Results for crystals that contain lithium: volume per atom, density and band gap

The table lists the volume per atom, density and band gap of 10 crystals that contain lithium, calculated with PBE in VASP. The column of mean atomic mass is derived from the formula alone. Compared with measurement, PBE generally yields slightly expanded volumes and thus slightly underestimated densities.

| crystal | structure | volume per atom (Å³) | density (g/cm³) | band gap (eV) | mean atomic mass (u) |
|---|---|---|---|---|---|
| LiLa2NiSb4 | P-4m2 | 25.122 | 6.862 | 0.00 | 104 |
| LiTaRu2 | Heusler | 14.272 | 11.345 | 0.00 | 98 |
| LiRh3 | Imm2 | 13.556 | 9.667 | 0.00 | 79 |
| CaLiAlAg | F-43m | 20.241 | 3.730 | 0.00 | 45 |
| Li2ScNbS4 | P2/m | 16.975 | 3.424 | 0.00 | 35 |
| Li4ZrHfO6 | C2 | 10.257 | 5.308 | 4.14 | 33 |
| Li2GeTeO6 | R3 | 9.791 | 5.259 | 1.77 | 31 |
| Li2SeO | P-6m2 | 14.129 | 3.198 | 0.00 | 27 |
| Li2H2SO | Pm | 11.413 | 1.551 | 3.21 | 11 |
| LiMgH3 | R3c | 9.406 | 1.210 | 4.04 | 7 |

- Crystals with a larger volume per atom tend to have a smaller band gap.
- Li4ZrHfO6 departs from this trend: its volume per atom of 10.257 Å³ exceeds the 9.791 Å³ of Li2GeTeO6, yet its band gap of 4.14 eV is larger than the 1.77 eV of Li2GeTeO6.
- LiLa2NiSb4 has the largest volume per atom in the table at 25.122 Å³, while LiMgH3 has the smallest at 9.406 Å³.
- For the 4 crystals that contain oxygen, the volume per atom averages 11.398 Å³, compared with 16.595 Å³ for the rest.